### Results for point defects in crystals that contain tin: distance to the site's neighbours and change in volume per atom

Below are distance to the site's neighbours and change in volume per atom for 13 point defects in crystals that contain tin. These are calculated values, obtained with PBE+D3(BJ) in VASP 6.6.1.

| crystal | crystal structure | defect | mean distance to neighbours (Å) | change in volume (%) |
|---|---|---|---|---|
| ZrSnSe4 | P-3m1 | Ti-doped, cell of 24 atoms | 2.59 | -2.60 |
| Sn5Se6S4 | P-3m1 | 8.33% P | 2.62 | -1.61 |
| Ti2Sn3Se5S5 | P3m1 | 16.7% Sb | 2.73 | -0.05 |
| Sn3Se4S2 | P3m1 | Cl-doped, cell of 36 atoms | 2.78 | -0.29 |
| ZrSnS4 | P-3m1 | Se-doped, cell of 36 atoms | 2.69 | 0.66 |
| Sn2SeS3 | P3m1 | 8.33% Br, −1% biaxial strain in the (0001) plane | 2.85 | 1.94 |
| TiSnS4 | P-3m1 | 25% Cl | 2.79 | 4.44 |
| Sn4Se3S5 | Pm | Bi-doped, cell of 24 atoms | 3.10 | 0.35 |
| ZrSnSe2S2 | P2/m | 25% P | 2.61 | -3.39 |
| TiSn3Se5S3 | P3m1 | Ga-doped, cell of 36 atoms | 2.56 | -2.21 |
| SnSe2 | CdI2 type | Br-doped, cell of 27 atoms | 2.91 | -0.43 |
| SnO | P4/nmm | 25% H, −0.75% biaxial strain in the (001) plane | 2.30 | -4.80 |
| SnSeS | P3m1 | P-doped, cell of 24 atoms | 2.61 | -2.59 |

A larger change in volume per atom tends to go with a larger distance to the site's neighbours. This is a tendency, not a strict rule. An exception: Se-doped ZrSnS4 has a larger change in volume per atom than Br-doped SnSe2 (0.66 % against -0.43 %), yet its distance to the site's neighbours of 2.69 Å is smaller than the 2.91 Å of Br-doped SnSe2. Bi-doped Sn4Se3S5 and SnO with 25% H mark the two ends of the distance to the site's neighbours range. The value is 3.10 Å for Bi-doped Sn4Se3S5 and 2.30 Å for SnO with 25% H.